A comparison of elastic constant C44, elastic constant C13 and elastic constant C11 among crystals that contain lithium

The following table summarises calculated elastic constant C44, elastic constant C13 and elastic constant C11 for 8 crystals that contain lithium, obtained with MACE-MPA-0 in MACE 0.3.16.

```
crystal      structure  C44 (GPa)  C13 (GPa)  C11 (GPa)
LiInTeSe          P3m1          9       12.5       62.7
Ca3Li3SbAsP        P-6         38       27.2       76.7
Li2NbOsN6          R-3         59       55.1      102.3
Li4Au2SiSn         R3m         29       32.4      125.5
Li2Mg2Pb2O5      P-3m1         49       64.8      147.7
LiCuO2            R-3m         42       62.9      214.2
LiInO2            R-3m         29       34.9      219.6
Li2Mn3CdO8        R-3m         25       35.3      226.2
```

Among all entries, the highest elastic constant C44 is found for Li2NbOsN6 and the lowest elastic constant C44 for LiInTeSe, with values of 59 GPa and 9 GPa respectively. In these crystals, a higher elastic constant C44 generally goes along with a higher elastic constant C13. A counterexample is provided by Ca3Li3SbAsP, whose elastic constant C44 of 38 GPa is higher than the 25 GPa of Li2Mn3CdO8, while its elastic constant C13 of 27.2 GPa is lower than that of Li2Mn3CdO8, which is 35.3 GPa.